Computed mean nearest-neighbour distance and band gap for crystals that contain oxygen

This table brings together 12 crystals that contain oxygen and reports their mean nearest-neighbour distance and band gap, which we compute with LDA in Quantum ESPRESSO. The band gaps from LDA usually fall below the measured ones. Calculations of this kind do not show whether all of these crystals can be made, and some of them exist only on paper.

| crystal | structure | mean nearest-neighbour distance (Å) | band gap (eV) |
|---|---|---|---|
| CaSO4 | Cmcm | 1.61 | 5.617 |
| Ba3CaO8 | R-3 | 1.80 | 2.568 |
| HfGeO4 | I4_1/a | 1.82 | 4.360 |
| TaAlO4 | P-4m2 | 1.90 | 3.061 |
| Ca2SiGeO6 | Fm-3m | 1.93 | 2.473 |
| HfTiO4 | P-42_1m | 1.95 | 2.434 |
| SrCaVO4 | I4mm | 2.01 | 0.000 |
| PbGeO3 | cubic perovskite | 2.06 | 0.000 |
| CuO | rock salt | 2.06 | 0.000 |
| TaAgO3 | cubic perovskite | 2.11 | 1.620 |
| Ba2ZrTiO6 | Fm-3m | 2.15 | 2.385 |
| LaSiO | R-3m | 2.38 | 0.478 |

As a rule, the crystals with the larger mean nearest-neighbour distance show the smaller band gap. Ba2ZrTiO6 and SrCaVO4 run against this trend: Ba2ZrTiO6 has the larger mean nearest-neighbour distance (2.15 Å against 2.01 Å), yet its band gap is larger, 2.385 eV against 0.000 eV.